The table lists the volume per atom, formation energy and density of 8 crystals that contain titanium. The values were calculated with r2SCAN in the unnamed code.

| crystal | structure | volume per atom (Å³) | formation energy (eV/atom) | density (g/cm³) |
|---|---|---|---|---|
| TiMo3CN3 | P3m1 | 10.0 | -0.723 | 8.09 |
| Sr2TiSnO6 | I4/m | 12.6 | -2.964 | 5.78 |
| TiAlCoRu | F-43m | 12.9 | -0.756 | 7.53 |
| Ba3TiTa2O9 | P-3m1 | 13.5 | -3.275 | 7.94 |
| Ti3Sn | Pm-3n | 17.9 | -0.321 | 6.10 |
| TiPbS3 | cubic perovskite | 21.6 | -0.963 | 5.41 |
| BaTi2PbS6 | P4/mmm | 22.0 | -1.442 | 4.78 |
| TiSe2 | rutile | 22.7 | -1.159 | 5.01 |

Crystals with a higher density mostly have a smaller volume per atom. Compare Ba3TiTa2O9 and Sr2TiSnO6. The density is 7.94 g/cm³ for Ba3TiTa2O9 and 5.78 g/cm³ for Sr2TiSnO6. The volume per atom is 13.5 Å³ for Ba3TiTa2O9 and 12.6 Å³ for Sr2TiSnO6. So Ba3TiTa2O9 has the higher density but the larger volume per atom. Although its atoms take up more room, Ba3TiTa2O9 is denser than Sr2TiSnO6. Its atoms are heavier on average, at 64 u against 44 u. Since density is mean atomic mass over volume per atom, this explains the difference. The density ranges from 4.78 g/cm³ for BaTi2PbS6 to 8.09 g/cm³ for TiMo3CN3.